We look at the distance to the site's neighbours and change in volume per atom of 7 point defects in crystals that contain germanium. The numbers are calculated, not measured. The method is GFN1-xTB, and the program is tblite.

<table>
<tr><th>crystal</th><th>crystal structure</th><th>defect</th><th>mean distance to neighbours (Å)</th><th>change in volume (%)</th></tr>
<tr><td>SiGe5C6</td><td>P31m</td><td>N-doped, cell of 36 atoms</td><td>2.071</td><td>1.045</td></tr>
<tr><td>SiGe4C5</td><td>Cm</td><td>Ga-doped, cell of 30 atoms</td><td>2.107</td><td>0.789</td></tr>
<tr><td>Si2Ge3Sn</td><td>Cm</td><td>4.17% P</td><td>2.455</td><td>-0.693</td></tr>
<tr><td>SiGe3Sn4</td><td>P3m1</td><td>Ga-doped, cell of 32 atoms</td><td>2.497</td><td>-0.892</td></tr>
<tr><td>Si10GeSn5</td><td>P2</td><td>Ga-doped, cell of 32 atoms</td><td>2.512</td><td>0.141</td></tr>
<tr><td>Si5GeSn4</td><td>Cm</td><td>25% Sb</td><td>2.648</td><td>-0.885</td></tr>
<tr><td>Ge3Sn</td><td>P3m1</td><td>12.5% In</td><td>2.657</td><td>-0.852</td></tr>
</table>

Of all crystals in the table, Ge3Sn with 12.5% In has the largest distance to the site's neighbours, at 2.657 Å. The smallest distance to the site's neighbours belongs to N-doped SiGe5C6, at 2.071 Å. The change in volume per atom and the distance to the site's neighbours tend to move in opposite directions. A larger change in volume per atom mostly comes with a smaller distance to the site's neighbours. One exception is Ge3Sn with 12.5% In against Ga-doped SiGe3Sn4. Ge3Sn with 12.5% In has the larger change in volume per atom (-0.852 % against -0.892 %). Yet its distance to the site's neighbours is larger: 2.657 Å against 2.497 Å.